Density of states near the Fermi level, shear modulus, formation energy and mean nearest-neighbour distance of crystals that contain zirconium from calculation

For 15 crystals that contain zirconium, the density of states near the Fermi level, shear modulus, formation energy and mean nearest-neighbour distance given in the table were obtained from PBE calculations performed with the unnamed code.

```json
[
  {"crystal": "LiZrNbAg (Pmm2)", "DOS within 0.2 eV of the Fermi level (states/eV per atom)": 0.9, "shear modulus (GPa)": 20.48, "formation energy (eV/atom)": 0.1882, "mean nearest-neighbour distance (Å)": 2.69},
  {"crystal": "ZrSi2 (Fddd)", "DOS within 0.2 eV of the Fermi level (states/eV per atom)": 0.3, "shear modulus (GPa)": 98.44, "formation energy (eV/atom)": -0.5672, "mean nearest-neighbour distance (Å)": 2.66},
  {"crystal": "Zr2TaNbSi4 (Pmmm)", "DOS within 0.2 eV of the Fermi level (states/eV per atom)": 0.5, "shear modulus (GPa)": 64.23, "formation energy (eV/atom)": -0.4041, "mean nearest-neighbour distance (Å)": 2.65},
  {"crystal": "ZrNiRuSi2 (I-4m2)", "DOS within 0.2 eV of the Fermi level (states/eV per atom)": 0.5, "shear modulus (GPa)": 93.81, "formation energy (eV/atom)": -0.7886, "mean nearest-neighbour distance (Å)": 2.46},
  {"crystal": "Zr3Ta2C5 (R-3m)", "DOS within 0.2 eV of the Fermi level (states/eV per atom)": 0.3, "shear modulus (GPa)": 191.02, "formation energy (eV/atom)": -0.8577, "mean nearest-neighbour distance (Å)": 2.28},
  {"crystal": "LiZrNbCu (Pmm2)", "DOS within 0.2 eV of the Fermi level (states/eV per atom)": 0.8, "shear modulus (GPa)": 34.86, "formation energy (eV/atom)": 0.1861, "mean nearest-neighbour distance (Å)": 2.64},
  {"crystal": "Zr3TiN2 (Amm2)", "DOS within 0.2 eV of the Fermi level (states/eV per atom)": 0.5, "shear modulus (GPa)": 92.93, "formation energy (eV/atom)": -1.2309, "mean nearest-neighbour distance (Å)": 2.19},
  {"crystal": "ZrNiP2 (P4/nmm)", "DOS within 0.2 eV of the Fermi level (states/eV per atom)": 0.4, "shear modulus (GPa)": 79.53, "formation energy (eV/atom)": -0.9819, "mean nearest-neighbour distance (Å)": 2.46},
  {"crystal": "Zr2TiNiSi4 (Pm)", "DOS within 0.2 eV of the Fermi level (states/eV per atom)": 0.5, "shear modulus (GPa)": 48.26, "formation energy (eV/atom)": -0.6230, "mean nearest-neighbour distance (Å)": 2.51},
  {"crystal": "NaZrS2 (R3m)", "DOS within 0.2 eV of the Fermi level (states/eV per atom)": 0.4, "shear modulus (GPa)": 30.64, "formation energy (eV/atom)": -1.5051, "mean nearest-neighbour distance (Å)": 2.68},
  {"crystal": "ZrSi2 (Cmcm)", "DOS within 0.2 eV of the Fermi level (states/eV per atom)": 0.2, "shear modulus (GPa)": 94.71, "formation energy (eV/atom)": -0.6657, "mean nearest-neighbour distance (Å)": 2.58},
  {"crystal": "ZrTaN2 (P-3m1)", "DOS within 0.2 eV of the Fermi level (states/eV per atom)": 0.4, "shear modulus (GPa)": 179.09, "formation energy (eV/atom)": -1.0987, "mean nearest-neighbour distance (Å)": 2.25},
  {"crystal": "Zr2Ni2PtRuSi4 (C222)", "DOS within 0.2 eV of the Fermi level (states/eV per atom)": 0.5, "shear modulus (GPa)": 84.09, "formation energy (eV/atom)": -0.8253, "mean nearest-neighbour distance (Å)": 2.45},
  {"crystal": "ZrHfN2 (Pmmn)", "DOS within 0.2 eV of the Fermi level (states/eV per atom)": 0.2, "shear modulus (GPa)": 154.71, "formation energy (eV/atom)": -1.6627, "mean nearest-neighbour distance (Å)": 2.28},
  {"crystal": "ZrCoP2 (P4/nmm)", "DOS within 0.2 eV of the Fermi level (states/eV per atom)": 0.6, "shear modulus (GPa)": 85.30, "formation energy (eV/atom)": -0.9755, "mean nearest-neighbour distance (Å)": 2.44}
]
```

Among the crystals in the table, Zr3Ta2C5 has the highest shear modulus (191.02 GPa), whereas LiZrNbAg has the lowest (20.48 GPa). In general, a higher density of states near the Fermi level goes along with a lower shear modulus in this set. This trend does not hold for every pair, however. Of ZrCoP2 and NaZrS2, ZrCoP2 has the higher density of states near the Fermi level (0.6 states/eV per atom against 0.4 states/eV per atom), yet its shear modulus (85.30 GPa) is higher than that of NaZrS2 (30.64 GPa). A mean shear modulus of 144.78 GPa is found for the 3 crystals that contain tantalum, against 76.48 GPa for the remaining crystals.